This section reports mean nearest-neighbour distance, density of states near the Fermi level and density of 11 crystals that contain magnesium, computed with PBE in VASP 6.6.1. Volumes from PBE tend to be slightly larger than measured ones, so the densities are slightly too low.

| crystal | structure | mean nearest-neighbour distance (Å) | DOS within 0.2 eV of the Fermi level (states/eV per atom) | density (g/cm³) |
|---|---|---|---|---|
| MgSiP2 | R-3m | 2.498 | 0.38 | 2.83 |
| BaMg4Si3 | P4/mmm | 2.778 | 0.17 | 2.88 |
| MgAl2GeC | P3m1 | 2.295 | 0.21 | 3.45 |
| Mg3Cd | P6_3/mmc | 3.112 | 0.32 | 3.52 |
| MgZn | Pmmn | 2.850 | 0.31 | 4.03 |
| MgScGe | P6_3/mmc | 2.798 | 0.41 | 4.08 |
| Sr2MgReS6 | Fm-3m | 2.574 | 0.68 | 4.30 |
| LuMg2B6 | Cmmm | 2.033 | 0.19 | 5.22 |
| Mg4GaNi5 | P4/m | 2.555 | 0.60 | 5.53 |
| MgGeBiN | P3m1 | 2.184 | 0.23 | 5.92 |
| MgAuP | P-62m | 2.597 | 0.15 | 7.90 |

The density of states near the Fermi level and the mean nearest-neighbour distance show no consistent trend with respect to each other here. Sr2MgReS6 has the highest density of states near the Fermi level in this set (0.68 states/eV per atom). The lowest value is that of MgAuP (0.15 states/eV per atom).